## Overview of density of states near the Fermi level and lattice parameter a in crystals of space group P4/mmm that contain silicon

The values below are density of states near the Fermi level and lattice parameter a of 6 crystals of space group P4/mmm that contain silicon, computed with LDA as implemented in CP2K.

| crystal | DOS within 0.2 eV of the Fermi level (states/eV per atom) | a (Å) |
|---|---|---|
| TiVSi2 | 0.718 | 3.46 |
| HgSiF6 | 0.084 | 4.02 |
| CoNiSi4 | 0.180 | 3.74 |
| NiSiH6 | 0.164 | 3.20 |
| CdSiF6 | 0.082 | 3.95 |
| CoNiSi2 | 0.519 | 2.74 |

Of all entries, HgSiF6 has the largest lattice parameter a, 4.02 Å, and CoNiSi2 the smallest, 2.74 Å. The density of states near the Fermi level generally runs against the lattice parameter a: a larger lattice parameter a mostly comes with a lower density of states near the Fermi level.

Against this tendency, TiVSi2 combines a larger lattice parameter a than NiSiH6 (3.46 Å against 3.20 Å) with a density of states near the Fermi level that is higher (0.718 states/eV per atom against 0.164 states/eV per atom). The mean lattice parameter a is 3.23 Å among the 3 crystals that contain nickel and 3.81 Å among the others.